For 8 crystals that contain cadmium, the mean nearest-neighbour distance and density of states near the Fermi level were calculated with vdW-DF-C09 using SIESTA 5.4.2, and the results are given in the table.

| crystal | structure | mean nearest-neighbour distance (Å) | DOS within 0.2 eV of the Fermi level (states/eV per atom) |
|---|---|---|---|
| Cd3SbAs | Pm-3m | 2.79 | 0.873 |
| Cd4SnS5 | R-3m | 2.73 | 0.092 |
| InCd2Ag | F-43m | 2.98 | 0.353 |
| CdAu3 | Cu3Au type | 2.93 | 0.298 |
| Cd2SO | P4/mmm | 2.52 | 0.013 |
| ZnCdO2 | P4/mmm | 2.11 | 0.072 |
| Cd5Te4S | I4/mmm | 2.85 | 0.348 |
| HfCd2 | cubic Laves | 2.94 | 1.250 |

A broad positive relation between density of states near the Fermi level and mean nearest-neighbour distance is seen: the crystals with a higher density of states near the Fermi level mostly show a larger mean nearest-neighbour distance. One deviation is seen for Cd3SbAs compared with CdAu3: the density of states near the Fermi level is higher for Cd3SbAs (0.873 states/eV per atom) than for CdAu3 (0.298 states/eV per atom), whereas the mean nearest-neighbour distance of Cd3SbAs (2.79 Å) is smaller than that of CdAu3 (2.93 Å). The density of states near the Fermi level is highest for HfCd2 (1.250 states/eV per atom) and lowest for Cd2SO (0.013 states/eV per atom). When the table is divided into the 3 crystals that contain sulfur and the others, mean densities of states near the Fermi level of 0.151 states/eV per atom and 0.569 states/eV per atom are found, respectively.